### Minimum direct gap, elastic constant C12, Debye temperature and formation energy of crystals of space group I-4m2: calculated values

We calculated the minimum direct gap, elastic constant C12, Debye temperature and formation energy of 10 crystals of space group I-4m2 with PBEsol, using Quantum ESPRESSO, and collected the results in the table below.

| crystal | minimum direct gap (eV) | C12 (GPa) | elastic Debye temperature (K) | formation energy (eV/atom) |
|---|---|---|---|---|
| Zn3Hg2Te5 | 0.190 | 25.6 | 179.0 | -0.270 |
| Cd2HgSeS2 | 0.227 | 36.1 | 184.8 | -0.449 |
| GaIn2P3 | 0.747 | 30.1 | 328.4 | -0.252 |
| Al2InAs2P | 1.165 | 31.8 | 342.6 | -0.375 |
| ZrHfO4 | 4.293 | 105.9 | 359.2 | -3.537 |
| AlGa2P3 | 1.668 | 32.9 | 457.3 | -0.461 |
| Al3AsP2 | 1.740 | 34.9 | 469.9 | -0.526 |
| Al2GaP3 | 1.722 | 35.0 | 490.0 | -0.517 |
| YSc2InN4 | 0.687 | 109.2 | 660.3 | -1.424 |
| TiSi2SnO8 | 2.997 | 80.8 | 692.9 | -2.531 |

Crystals with a higher formation energy mostly showed a lower Debye temperature. The comparison of Al2GaP3 with ZrHfO4 ran counter to this: a formation energy of -0.517 eV/atom against -3.537 eV/atom came with a Debye temperature of 490.0 K against 359.2 K, so the Debye temperature of Al2GaP3 was higher. The Debye temperature ranged from 179.0 K for Zn3Hg2Te5 to 692.9 K for TiSi2SnO8.